Data on crystals of space group P4/mmm: volume per atom and density of states near the Fermi level

Calculations with r2SCAN in GPAW provided the volume per atom and density of states near the Fermi level for the 12 crystals of space group P4/mmm in the following table. Mean atomic masses were obtained from the formulas, not from the calculations.

| crystal | volume per atom (Å³) | DOS within 0.2 eV of the Fermi level (states/eV per atom) | mean atomic mass (u) |
|---|---|---|---|
| TaRu3W4 | 15.379 | 0.86 | 152 |
| ZnAl6Hg | 16.764 | 0.34 | 53 |
| ZnCuH2 | 8.592 | 0.22 | 33 |
| In2AsP | 21.799 | 0.55 | 84 |
| Cd3SnTe4 | 28.849 | 0.22 | 121 |
| Sc2ZnSi | 18.126 | 0.66 | 46 |
| Al2Ir | 16.996 | 0.27 | 82 |
| YGa5Co | 16.911 | 0.25 | 71 |
| CuGeTeSe | 21.090 | 0.43 | 86 |
| Zn2Sn2TeSe3 | 24.131 | 0.21 | 92 |
| V3Cr5 | 12.027 | 0.60 | 52 |
| K2TiWO6 | 12.085 | 0.08 | 41 |

In general, a higher mean atomic mass goes with a larger volume per atom in this table, though not in every case. Compared with In2AsP, TaRu3W4 has the higher mean atomic mass (152 u against 84 u), but its volume per atom, 15.379 Å³, is smaller than the 21.799 Å³ of In2AsP.

At 28.849 Å³, the volume per atom of Cd3SnTe4 is the largest in the table, while ZnCuH2 has the smallest, 8.592 Å³. Taking only the 3 crystals that contain tellurium, the mean volume per atom comes to 24.690 Å³. The remaining crystals give 15.409 Å³.

Some of these crystals exist only on paper, and calculations like these cannot tell which of them can be made.